Results for crystals of three elements: volume per atom, bulk modulus and shear modulus

The values below were calculated, not measured. They cover volume per atom, bulk modulus and shear modulus for 11 crystals of three elements and were obtained with PBE+U in SIESTA 5.4.2.

```
crystal,structure,volume per atom (Å³),bulk modulus (GPa),shear modulus (GPa)
TiSiO4,F-43m,21.352,106.74,24.21
CsCdF3,cubic perovskite,18.416,65.11,29.25
CsMnF3,cubic perovskite,16.686,68.21,33.84
HfNiF6,Fm-3m,16.518,79.56,33.37
CsMgF3,cubic perovskite,15.236,65.12,38.51
SrHfO3,cubic perovskite,14.245,163.84,101.01
PbTiO3,cubic perovskite,12.653,177.93,96.25
CdCO3,R-3c,11.928,99.58,34.28
HfNF,half-Heusler,11.627,240.20,93.88
MgTiO3,cubic perovskite,11.524,175.22,88.26
MnCO3,R-3c,10.680,102.08,44.02
```

Of the crystals listed, TiSiO4 had the largest volume per atom, 21.352 Å³, and MnCO3 the smallest volume per atom, 10.680 Å³. In most pairs of crystals, the one with the higher shear modulus had the smaller volume per atom. SrHfO3 and MnCO3 did not fit the tendency. SrHfO3 had the higher shear modulus, 101.01 GPa against 44.02 GPa, and still the larger volume per atom, 14.245 Å³ against 10.680 Å³. PbTiO3 and MgTiO3 were a further exception: PbTiO3 had the higher shear modulus (96.25 GPa against 88.26 GPa), yet its volume per atom was larger than that of MgTiO3 (12.653 Å³ against 11.524 Å³). Averaged over the 3 crystals that contain caesium, the volume per atom was 16.779 Å³. For the rest it was 13.816 Å³. With a shear modulus of 33.84 GPa, CsMnF3 was close to CdCO3 at 34.28 GPa. In volume per atom, however, the two stood apart, at 16.686 Å³ and 11.928 Å³.